With PBEsol in VASP, we calculate the net spin moment per atom and volume per atom of 6 crystals of space group P-6m2 that contain bismuth and list them below.

```
crystal      net moment per atom (μB)  volume per atom (Å³)
Fe6PbBi                           1.8                14.627
Fe12SnPbBi2                       1.8                14.311
Fe6SnBi                           1.8                14.031
Mn2BiAs                           1.5                18.132
Nd2GaAu2Bi                        1.2                23.946
InCo4Bi                           0.6                13.977
```

The volume per atom ranges from 13.977 Å³ for InCo4Bi to 23.946 Å³ for Nd2GaAu2Bi. The net spin moment per atom does not follow the volume per atom in any clear way across these crystals.